Results table: density and volume per atom of crystals that contain oxygen

The table below lists the density and volume per atom of 9 crystals that contain oxygen, calculated with PBE in CP2K 2026.2.

| crystal | density (g/cm³) | volume per atom (Å³) |
|---|---|---|
| SiGe3O8 (P3) | 3.0 | 17.48 |
| Zr2Ge2SO (P4mm) | 6.3 | 16.41 |
| Ba2YNbO6 (P4/mmm) | 5.8 | 15.71 |
| Ba3Zr2TaO9 (P4/mmm) | 6.8 | 14.88 |
| PbTiO3 (Amm2) | 7.7 | 13.11 |
| Mg3SnO4 (Pm-3m) | 4.3 | 12.34 |
| LuVO4 (I4_1/a) | 6.9 | 11.66 |
| NbWO4 (Pmn2_1) | 8.1 | 11.63 |
| Zr2TaNbO8 (P-4m2) | 7.3 | 11.15 |

As a general tendency, a higher density goes with a smaller volume per atom in this table. Against the tendency, Zr2Ge2SO shows a higher density than Mg3SnO4 (6.3 g/cm³ vs. 4.3 g/cm³), while its volume per atom is larger (16.41 Å³ vs. 12.34 Å³). Mean atomic mass explains the result: 62.6 u for Zr2Ge2SO against 32.0 u for Mg3SnO4. This more than offsets the larger volume per atom of Zr2Ge2SO and makes it the denser crystal. The largest volume per atom in the table belongs to SiGe3O8 (17.48 Å³), the smallest to Zr2TaNbO8 (11.15 Å³). For Ba3Zr2TaO9 and LuVO4, density is almost identical at 6.8 g/cm³ and 6.9 g/cm³, whereas volume per atom differs clearly, at 14.88 Å³ and 11.66 Å³.